# A table of change in volume per atom and distance to the site's neighbours for point defects in crystals that contain copper

For 16 point defects in crystals that contain copper, the change in volume per atom and distance to the site's neighbours given below were calculated with MACE-MPA-0 in MACE.

```
crystal      crystal structure                                                                 defect  change in volume (%)  mean distance to neighbours (Å)
MgZrCu2C2               P4/mmm                                                                12.5% N                -0.986                           1.9177
AlGaCu2O4                 C2/m  Sn-doped, +2.4% biaxial strain in the (10-10) plane, cell of 32 atoms                 2.930                           2.0900
Ga2InCuO4                P-6m2                                             Hg-doped, cell of 32 atoms                 4.136                           2.2946
ZnCuAgSiTe4                I-4                                              B-doped, cell of 32 atoms                -2.298                           2.3339
CuSbS2                    Pnma                                             Mn-doped, cell of 32 atoms                -1.789                           2.4350
Co2Cu3                    R-3m                                                               12.5% Ni                -0.058                           2.5292
TiCu4As2P2              P4/mmm                                              S-doped, cell of 36 atoms                -0.319                           2.5424
Cu2ZnSnSe4                 I-4                                             In-doped, cell of 32 atoms                 3.088                           2.6543
Al2CoCu                 P4/mmm                                                               6.25% Mn                 0.034                           2.6824
CoCu2Pt3                  P3m1                                                               16.7% Ir                -0.690                           2.7126
Cu2Ag                    P-3m1                                             Li-doped, cell of 27 atoms                -1.553                           2.7190
Cu2AgPt                   Pmm2                                                                 25% Mn                 2.275                           2.7378
ScCu                 CsCl type                                             Ta-doped, cell of 32 atoms                -1.372                           2.7383
ZnCuAgSnTe4                I-4                                             Au-doped, cell of 40 atoms                 0.074                           2.7472
CdCu2GeS4               Pmn2_1                                             Br-doped, cell of 32 atoms                 2.111                           2.7593
Al3Cu                     C2/m                                                               5.56% Ga                 0.416                           2.8240
```

Hg-doped Ga2InCuO4 has the largest change in volume per atom in the table, at 4.136 %, and B-doped ZnCuAgSiTe4 the smallest, at -2.298 %. The change in volume per atom and the distance to the site's neighbours show no clear relation in this table.